### Films that contain oxygen and their mean nearest-neighbour distance and ionisation energy

This section reports the mean nearest-neighbour distance and ionisation energy of 19 films that contain oxygen. The values were computed at the PBE+D3(BJ) level using CP2K 2026.2.

| crystal | crystal structure | film | mean nearest-neighbour distance (Å) | ionisation energy (eV) |
|---|---|---|---|---|
| SiO2(0001) | P3_221 | 9.1 Å | 1.60 | 8.59 |
| In2Si2O7(110) | C2/m | 5.1 Å | 1.73 | 7.38 |
| Ga2SiGeO7(010) | Cm | 12.2 Å | 1.74 | 7.38 |
| AlGaO3(10-11) | R-3 | 8.1 Å | 1.81 | 7.20 |
| AlInO3(001) | C2/m | 11.7 Å | 1.84 | 6.55 |
| GeO2(100) | rutile | 11.0 Å | 1.88 | 8.46 |
| GeSnO4(100) | P-42_1m | 9.2 Å | 1.92 | 7.95 |
| ZnO(10-10) | wurtzite | 11.2 Å | 1.94 | 5.85 |
| TeO2(001) | P4_32_12 | 7.4 Å | 1.96 | 6.37 |
| LiGaO2(110) | P4/mmm | 4.2 Å | 1.98 | 5.88 |
| Zn3SO2(100) | Imm2 | 5.2 Å | 1.98 | 5.96 |
| SrCuO2(001) | Cmcm | 3.9 Å | 2.00 | 4.17 |
| SnO2(100) | rutile | 4.8 Å | 2.05 | 8.07 |
| In2O3(0001) | R-3c | 9.8 Å | 2.11 | 6.53 |
| MgO(001) | rock salt | 12.7 Å | 2.12 | 5.23 |
| NaLaO2(11-20) | R-3m | 7.2 Å | 2.29 | 3.65 |
| CeO2(111) | fluorite | 9.5 Å | 2.35 | 6.31 |
| Bi2TeO2(101) | I4/mmm | 7.6 Å | 2.40 | 4.26 |
| LaBiSe2O(100) | P4/nmm | 8.2 Å | 2.54 | 4.89 |

The ionisation energy ranges from 3.65 eV for NaLaO2(11-20) to 8.59 eV for SiO2(0001). In general, the ionisation energy falls as the mean nearest-neighbour distance rises, though not in every case. The tendency does not hold for SnO2(100) and AlInO3(001). Of the two, SnO2(100) has the larger mean nearest-neighbour distance, at 2.05 Å compared with 1.84 Å. Its ionisation energy, however, is higher: 8.07 eV compared with 6.55 eV. In2O3(0001) and ZnO(10-10) likewise do not follow the tendency. With 2.11 Å, In2O3(0001) has a larger mean nearest-neighbour distance than ZnO(10-10), which reaches 1.94 Å. The ionisation energy of In2O3(0001) is nonetheless higher, at 6.53 eV against 5.85 eV. A mean ionisation energy of 7.93 eV is found for the 3 crystals that contain germanium. The rest of the table gives a mean of 6.06 eV. GeSnO4(100) and ZnO(10-10) have nearly the same mean nearest-neighbour distance, at 1.92 Å and 1.94 Å. Their ionisation energies, however, differ clearly: 7.95 eV and 5.85 eV.